# Results for crystals of three elements: net spin moments per atom

This table holds the calculated net spin moments per atom of 13 crystals of three elements. The calculations were done in VASP at the r2SCAN+rVV10 level. Before these calculations, all structures were relaxed with PBE+D3(BJ). The mean atomic mass in the table is not a calculated result. It follows directly from the formula.

```
crystal	structure	net moment per atom (μB)	mean atomic mass (u)
TiVS4	P-3m1	0.160	38
Zr3VS8	P2/m	0.085	48
VSeS	P3m1	0.296	54
VWS4	P-3m1	0.156	61
Hf2MoS6	C2/m	0.197	72
VSnSe4	C2/m	0.190	81
VSnSe4	P3m1	0.180	81
VTeSe	P-3m1	0.314	86
HfVSe4	C2/m	0.193	91
VSnTe4	P2/m	0.221	113
ReWSe4	P-6m2	0.159	114
TiPtTe4	P2/m	0.043	126
VPtTe4	P2/m	0.296	126
```

In this table, the net spin moment per atom and the mean atomic mass show no clear relation. If you take only the 10 crystals that contain vanadium, the mean net spin moment per atom is 0.209 μB, compared with 0.133 μB for the rest.